A look at effective electron mass, ionisation energy and band gap in sheets that contain bromine

The table below gathers 7 sheets that contain bromine and gives their effective electron mass, ionisation energy and band gap, all calculated with PBE in VASP.

| crystal | electron mass (mₑ) | ionisation energy (eV) | band gap (eV) |
|---|---|---|---|
| MgCdBr4 | 0.389 | 7.2 | 3.3 |
| CuBr | 0.417 | 5.3 | 1.6 |
| ZnSnBr6 | 1.087 | 7.2 | 2.0 |
| GaCuBr4 | 1.103 | 5.2 | 0.4 |
| MgSnBr6 | 1.105 | 7.3 | 2.1 |
| HgSnBr6 | 1.305 | 7.1 | 1.9 |
| CdSnBr6 | 1.497 | 7.2 | 2.0 |

There is a general trend linking the two properties. Crystals whose ionisation energy is higher mostly have a band gap that is larger too. Not every crystal follows suit. Although MgSnBr6 exceeds MgCdBr4 in ionisation energy, with 7.3 eV against 7.2 eV, its band gap of 2.1 eV is smaller than that of MgCdBr4, which is 3.3 eV. A mean ionisation energy of 7.2 eV for the 4 crystals that contain tin stands against 5.9 eV for all the others.